**Maximum shift of a host atom, defect formation energy and outward shift of the neighbours in nitrogen vacancies**

For 17 nitrogen vacancies, maximum shift of a host atom, defect formation energy and outward shift of the neighbours were calculated with PET-MAD-S 1.6, using UPET. The results are collected below.

```
crystal	crystal structure	defect	max. shift of a host atom (Å)	defect formation energy (eV)	mean outward shift of neighbours (Å)
GaInN2	P3m1	N vacancy (next to 1 Ga and 3 In), cell of 35 atoms	0.2	0.9	-0.079
Ti3InN4	Pm-3m	N vacancy (next to 2 In and 4 Ti), cell of 31 atoms	0.4	1.4	-0.041
ScInN2	R-3m	N vacancy (next to 6 In), cell of 31 atoms	0.0	1.6	-0.030
Ti2NbN3	Immm	N vacancy (site 1 of 2), cell of 29 atoms	0.0	1.9	0.002
HfTaNb4N6	Amm2	N vacancy (next to 5 Nb and 1 Ta), cell of 23 atoms	0.0	2.0	-0.027
Ta3Nb3C2N4	Cm	N vacancy (site 3 of 4), cell of 35 atoms	0.0	2.1	-0.015
SiGe5N8	R-3m	N vacancy (next to 4 Ge), cell of 27 atoms	0.2	2.6	-0.027
HfTaN2	P-6m2	N vacancy, cell of 35 atoms	0.1	2.6	-0.011
Al2Ga9InN12	Cm	N vacancy (site 1 of 8), cell of 23 atoms	0.3	2.7	-0.051
AlGaAsN	P3m1	N vacancy (next to 1 Al and 3 Ga), cell of 31 atoms	0.2	3.1	0.012
HfTiN2	Cmmm	N vacancy (site 1 of 4), cell of 23 atoms	0.1	3.1	0.024
Zr3CN2	P-3m1	N vacancy, cell of 23 atoms	0.0	3.3	0.037
Hf2TiN3	I4/mmm	N vacancy (next to 5 Hf and 1 Ti), cell of 29 atoms	0.0	3.5	-0.007
NbN	WC type	N vacancy, cell of 35 atoms	0.0	3.5	0.001
Hf4AlN3	P6_3/mmc	N vacancy (site 2 of 2), cell of 47 atoms	0.0	3.5	-0.006
Hf8N5	P-4m2	N vacancy (site 1 of 4), cell of 25 atoms	0.0	4.0	0.021
ScAlN2	C2/m	N vacancy, +1% biaxial strain in the (11-20) plane, cell of 35 atoms	0.0	4.5	0.017
```

- The defect formation energy ranges from 0.9 eV for the N vacancy in GaInN2 to 4.5 eV for the N vacancy in ScAlN2.
- In general, the outward shift of the neighbours increases with the defect formation energy, though not in every case.
- The trend does not always hold. The N vacancy in Al2Ga9InN12 has a higher defect formation energy than the N vacancy in Ti2NbN3 (2.7 eV against 1.9 eV), yet its outward shift of the neighbours is smaller: −0.051 Å compared with 0.002 Å.
- The tendency likewise fails for the N vacancy in Hf2TiN3 and the N vacancy in AlGaAsN. With 3.5 eV against 3.1 eV, the N vacancy in Hf2TiN3 has the higher defect formation energy, while its outward shift of the neighbours (−0.007 Å) is smaller than that of the N vacancy in AlGaAsN (0.012 Å).

The defects are neutral, and their energies are for atoms exchanged with the pure elements.